A comparison of band gaps among crystals of space group P4/mmm that contain calcium

Here we give the band gaps for 17 crystals of space group P4/mmm that contain calcium. These are calculated values, obtained with PBEsol in FLEUR. Mean atomic masses were not computed in this study but derived from the formulas. The band gaps here were calculated with PBEsol, which usually gives values smaller than measured ones.

```
crystal	band gap (eV)	mean atomic mass (u)
Ca2ZrTiO6	1.651	31.5
CaZnO2	0.789	34.4
Ca2AsH	0.000	39.0
SrCaCu2O4	0.000	39.8
Ca2ScTaO6	1.995	40.2
Ca2TiTaO6	0.000	40.5
CaTi2PbO6	1.486	43.9
BaCaNb2O6	0.000	45.9
CaCdO2	0.368	46.1
Ca2HfSnO6	2.892	47.3
BaCaSn2O6	1.273	51.1
SrCaHf2O6	3.694	58.1
SrCaPBr	0.000	59.6
Ca2CoAg	0.000	61.7
SrCa	0.000	63.8
CaPbSe2	0.537	101.3
CaSnTe2	0.224	103.5
```

No clear relation between mean atomic mass and band gap shows up in this table.